Maximum atomic spin moment, volume per atom and Fermi velocity of crystals that contain nickel

For 14 crystals that contain nickel I computed the maximum atomic spin moment, volume per atom and Fermi velocity with LDA in VASP, and the results are collected in the table below.

```
crystal      structure  max. spin moment of an atom (μB)  volume per atom (Å³)  mean Fermi velocity (×10⁵ m/s)
CoNiCu2           P4mm                              1.42                 10.47                           3.321
NiPt              R-3m                              0.68                 12.74                           3.209
NiO        zinc blende                              0.97                 10.16                           3.036
NiAg         NiAs type                              0.10                 13.13                           3.016
CoNi3             R-3m                              1.54                 10.03                           2.892
FeCoNi2           C2/m                              2.24                 10.18                           2.598
FeCoNi2             Cm                              2.35                 10.21                           2.595
CoNiCuPt          Pmmm                              1.54                 11.59                           2.513
InNi3             Pmmm                              0.00                 12.18                           2.310
CoNi3       Cu3Au type                              1.58                 10.05                           2.222
Ni3Au       Cu3Au type                              0.50                 11.73                           2.170
NiMoSi    half-Heusler                              0.63                 13.89                           2.010
CdNiO2            P3m1                              1.31                 12.77                           1.821
Ni3Pd             Pmm2                              0.67                 11.27                           1.750
```

Of all the entries, FeCoNi2 (Cm) shows the largest maximum atomic spin moment (2.35 μB) and InNi3 the smallest (0.00 μB). Crystals with a larger maximum atomic spin moment tend to have a smaller volume per atom, though the trend is not strict. The trend breaks for FeCoNi2 (Cm) relative to CoNi3 (R-3m), where a larger maximum atomic spin moment (2.35 μB rather than 1.54 μB) comes with a volume per atom that is larger, namely 10.21 Å³ rather than 10.03 Å³. The mean maximum atomic spin moment is 1.78 μB over the 6 crystals that contain cobalt and 0.61 μB over the others.